Table: densities of states near the Fermi level for crystals of space group Pmm2

The data cover 9 crystals of space group Pmm2. Their densities of states near the Fermi level were computed in GPAW 26.7.0 at the PW91 level. All structures had already been relaxed with PBEsol. The calculations here used those structures. The mean atomic mass is not a calculated result. It follows directly from the formula.

| crystal | DOS within 0.2 eV of the Fermi level (states/eV per atom) | mean atomic mass (u) |
|---|---|---|
| VCr2MoN4 | 0.53 | 38.4 |
| Zn3SbP | 0.17 | 69.8 |
| Cr2RuMoN4 | 0.61 | 44.6 |
| TaCr2MoN4 | 0.49 | 54.6 |
| Zn3BiP | 0.24 | 87.2 |
| NiCu5AgPt | 0.46 | 84.9 |
| Cu3Ag3Sn2 | 0.27 | 94.0 |
| Zn3AsP | 0.11 | 60.4 |
| NbCr2MoN4 | 0.50 | 43.6 |

For Cr2RuMoN4 the density of states near the Fermi level is 0.61 states/eV per atom. No crystal in the table goes above that. For Zn3AsP it is 0.11 states/eV per atom, and none goes below. The mean atomic mass and the density of states near the Fermi level tend to move in opposite directions in this table. A crystal with a higher mean atomic mass will most often have a lower density of states near the Fermi level. A few may break the pattern.

Not every pair follows the trend. For Cu3Ag3Sn2 the mean atomic mass is 94.0 u and the density of states near the Fermi level is 0.27 states/eV per atom. For Zn3AsP they are 60.4 u and 0.11 states/eV per atom. So Cu3Ag3Sn2 has the higher mean atomic mass, but its density of states near the Fermi level is higher. In the series VCr2MoN4 0.53 states/eV per atom, NbCr2MoN4 0.50 states/eV per atom, TaCr2MoN4 0.49 states/eV per atom, one element moves down its group. With each step the density of states near the Fermi level gets smaller. Split the table in two. The 3 crystals that contain zinc have a mean density of states near the Fermi level of 0.17 states/eV per atom. The others have a mean of 0.48 states/eV per atom.